### Table of change in volume per atom, density of states near the Fermi level and distance to the site's neighbours for arsenic-doped crystals that contain silicon

Calculations with r2SCAN in VASP gave the change in volume per atom, density of states near the Fermi level and distance to the site's neighbours of 8 arsenic-doped crystals that contain silicon, which are listed in the table.

\begin{tabular}{lrrrrr}
\hline
crystal & crystal structure & defect & change in volume (\%) & DOS within 0.4 eV of the Fermi level (states/eV per atom) & mean distance to neighbours (Å) \\
\hline
Co3Si & P6\_3/mmc & As-doped, cell of 24 atoms & 1.018 & 1.1 & 2.4584 \\
Si3C & P3m1 & As-doped, cell of 36 atoms & 0.647 & 0.2 & 2.0337 \\
FeSi & CsCl type & As-doped, cell of 32 atoms & 1.554 & 0.6 & 2.3923 \\
SrAuSi3 & I4mm & As-doped, cell of 25 atoms & 1.368 & 0.2 & 2.6603 \\
Mo3Si & Pm-3n & As-doped, cell of 32 atoms & 0.393 & 0.5 & 2.7565 \\
MoSi4C5 & P3m1 & As-doped, cell of 40 atoms & 3.245 & 0.2 & 2.3936 \\
W3MoSi8 & Cmmm & As-doped, cell of 24 atoms & 1.007 & 0.1 & 2.6550 \\
Nb4CoSi & P4/mcc & As-doped, cell of 24 atoms & 0.561 & 0.8 & 2.6868 \\
\hline
\end{tabular}

At the two ends of the range of density of states near the Fermi level stood As-doped Co3Si with 1.1 states/eV per atom and As-doped W3MoSi8 with 0.1 states/eV per atom. The density of states near the Fermi level and the distance to the site's neighbours showed no clear relation in this table. The 3 crystals that contain molybdenum averaged 0.3 states/eV per atom in density of states near the Fermi level, while all other crystals averaged 0.6 states/eV per atom.